### Crystals that contain lead: calculated transverse speed of sound, Poisson's ratio and formation energy

This section collects the transverse speed of sound, Poisson's ratio and formation energy of 10 crystals that contain lead. Every value was obtained from PBEsol calculations carried out in VASP.

| crystal | transverse speed of sound (km/s) | Poisson's ratio | formation energy (eV/atom) |
|---|---|---|---|
| CdCu2Pb (Heusler) | 0.264 | 0.4955 | 0.2535 |
| BeAg2PbS4 (I-42m) | 1.770 | 0.3800 | -0.3069 |
| YZnPb (half-Heusler) | 1.414 | 0.3704 | -0.2818 |
| SrMo2PbO8 (I-4) | 2.259 | 0.3210 | -2.2649 |
| CaHf2PbO6 (P4/mmm) | 3.131 | 0.2975 | -2.9905 |
| PbSbS2Br (C2/m) | 1.666 | 0.2896 | -0.5445 |
| Ge3Pb (P-4m2) | 2.085 | 0.2690 | 0.1918 |
| BaHf2PbO6 (P4/mmm) | 3.240 | 0.2653 | -3.0602 |
| TiSiPb2O6 (P4/mmm) | 3.578 | 0.2621 | -2.1910 |
| GePbTeSe (R3m) | 1.939 | 0.2397 | -0.2893 |

Of the crystals listed, CdCu2Pb has the highest formation energy (0.2535 eV/atom), while the lowest formation energy belongs to BaHf2PbO6 (-3.0602 eV/atom). In these crystals, a higher formation energy generally goes along with a lower transverse speed of sound. Comparing Ge3Pb with PbSbS2Br shows a departure from the tendency: Ge3Pb has the higher formation energy (0.1918 eV/atom versus -0.5445 eV/atom) but the higher transverse speed of sound (2.085 km/s versus 1.666 km/s). Calculations of this kind do not show whether all of these crystals can actually be made, and some of them exist only on paper.